### Table of volume per atom and effective electron mass for crystals of three elements

This entry collects the volume per atom and effective electron mass of 12 crystals of three elements. The values are results of PBEsol calculations performed with SIESTA.

\begin{tabular}{lrr}
\hline
crystal & volume per atom (Å³) & electron mass (mₑ) \\
\hline
MgZn2Te3 (P3m1) & 30.403 & 0.12 \\
TiGeO3 (cubic perovskite) & 11.363 & 0.27 \\
Mg3CdO4 (Pm) & 13.062 & 0.28 \\
LiGaS2 (I-42d) & 20.072 & 0.32 \\
Hf3SnO8 (P4/mmm) & 10.818 & 0.34 \\
Rb4I3F (Pm-3m) & 44.388 & 0.36 \\
NaH2N (I-4) & 12.216 & 0.45 \\
Y3CF5 (P-62m) & 14.115 & 0.47 \\
Sr2ClF3 (R3m) & 19.775 & 0.49 \\
ZrSiC2 (P6\_3mc) & 13.288 & 0.64 \\
ScNiSb (half-Heusler) & 18.219 & 0.83 \\
Li3NbO4 (I-42m) & 11.491 & 2.57 \\
\hline
\end{tabular}

No clear relation between the effective electron mass and the volume per atom can be discerned in this table. At the upper end of the range in volume per atom stands Rb4I3F, with 44.388 Å³. At the lower end stands Hf3SnO8, with 10.818 Å³.